## Table of density and mean nearest-neighbour distance for crystals that contain tungsten

Calculated values of the density and mean nearest-neighbour distance for 16 crystals that contain tungsten are collected in the table. The calculations used PET-OMAD-S in UPET.

| crystal | density (g/cm³) | mean nearest-neighbour distance (Å) |
|---|---|---|
| MgWO4 (P2/c) | 6.87 | 1.880 |
| Li2WGeO6 (R-3) | 6.38 | 1.906 |
| ZrWO5 (Amm2) | 5.93 | 1.910 |
| WGeO4 (I-4m2) | 6.43 | 1.955 |
| VWCN (R3m) | 11.37 | 2.063 |
| TiTaWC3 (I4mm) | 11.96 | 2.123 |
| WSe3 (P-1) | 7.91 | 2.450 |
| W2Si3 (Fmmm) | 10.47 | 2.546 |
| W7Mo (P-4m2) | 18.06 | 2.584 |
| W4Si7Ge (Imm2) | 10.25 | 2.589 |
| W2Si3Ge (Cm) | 10.55 | 2.599 |
| WSiGe (I4mm) | 11.14 | 2.624 |
| WGe2 (I4/mmm) | 12.22 | 2.675 |
| Ti2W3 (C2/m) | 13.76 | 2.691 |
| ReW6Mo (P2/m) | 18.52 | 2.713 |
| TaW7 (Im-3m) | 19.16 | 2.744 |

In most cases, a crystal with a larger mean nearest-neighbour distance also has a higher density. The tendency does not hold for W4Si7Ge and VWCN: W4Si7Ge has the larger mean nearest-neighbour distance, 2.589 Å against 2.063 Å, but a lower density, 10.25 g/cm³ against 11.37 g/cm³. A second exception involves W2Si3Ge and TiTaWC3. W2Si3Ge has the larger mean nearest-neighbour distance (2.599 Å against 2.123 Å), yet its density of 10.55 g/cm³ is lower than the 11.96 g/cm³ found for TiTaWC3. At the top of the range of density is TaW7 with 19.16 g/cm³. At the bottom is ZrWO5 with 5.93 g/cm³.

Keep in mind that some of these crystals exist only on paper. Whether each of them can be made is not something these calculations tell us.